Below you will find 7 crystals of three elements, each with its Fermi velocity and formation energy. These numbers were calculated, not measured: the method is r2SCAN, and the program is GPAW.

| crystal | structure | mean Fermi velocity (×10⁵ m/s) | formation energy (eV/atom) |
|---|---|---|---|
| Pt2IN | P-4m2 | 2.72 | 0.6381 |
| CoRuMo2 | P3m1 | 4.04 | 0.2558 |
| Ni2AgSn | F-43m | 6.12 | 0.1731 |
| CuAuO2 | R-3m | 3.40 | 0.0067 |
| CdPtSi | half-Heusler | 10.26 | −0.2135 |
| CuRh2Sn | Heusler | 5.37 | −0.3676 |
| InCuPd2 | Heusler | 8.60 | −0.4278 |

There is a tendency here: a higher Fermi velocity usually goes along with a lower formation energy. CoRuMo2 and CuAuO2 go against this. With 4.04 ×10⁵ m/s, CoRuMo2 has the higher Fermi velocity (for CuAuO2 it is 3.40 ×10⁵ m/s), but the formation energy of CoRuMo2, 0.2558 eV/atom, is higher than that of CuAuO2, 0.0067 eV/atom.